The following table gives 9 crystals of four elements together with their effective electron mass and band gap, as obtained from SCAN calculations run in GPAW. Keep in mind that a different method, PBE, was used to relax the crystal structures before these calculations were done. Do not mistake the mean atomic mass for a computed property, because it comes straight from the formula of each crystal.

```
crystal      structure  electron mass (mₑ)  band gap (eV)  mean atomic mass (u)
LiCNO              R3m                0.67           5.20                 12.24
CaAl2Ga2O7         P-1                0.41           3.72                 28.79
Ca2ZrTiO6        Fm-3m                0.65           2.95                 31.52
ZrTiGe2O6        Fm-3m                0.29           1.82                 38.03
KNaLi2Se2         P4mm                0.29           2.75                 38.98
KAs4IO6         P6/mmm                0.37           2.77                 46.81
Ba2ZrTiO6        Fm-3m                0.67           2.73                 50.97
Al2Ga4As3P3         Cm                0.11           1.31                 54.21
MgZn2CdSe4       P-42m                0.13           1.69                 72.92
```

Although the band gap is almost equal for KAs4IO6 (2.77 eV) and Ba2ZrTiO6 (2.73 eV), their effective electron mass differs clearly, 0.37 mₑ against 0.67 mₑ. As a rule, though not without exceptions, the crystals whose band gap is larger also have a larger effective electron mass.

CaAl2Ga2O7 and Ba2ZrTiO6 are an example that does not fit. Although the band gap of CaAl2Ga2O7 is larger (3.72 eV, versus 2.73 eV for Ba2ZrTiO6), its effective electron mass is smaller (0.41 mₑ, versus 0.67 mₑ). If we separate out the 6 crystals that contain oxygen, their effective electron mass averages 0.51 mₑ, against 0.18 mₑ for the others.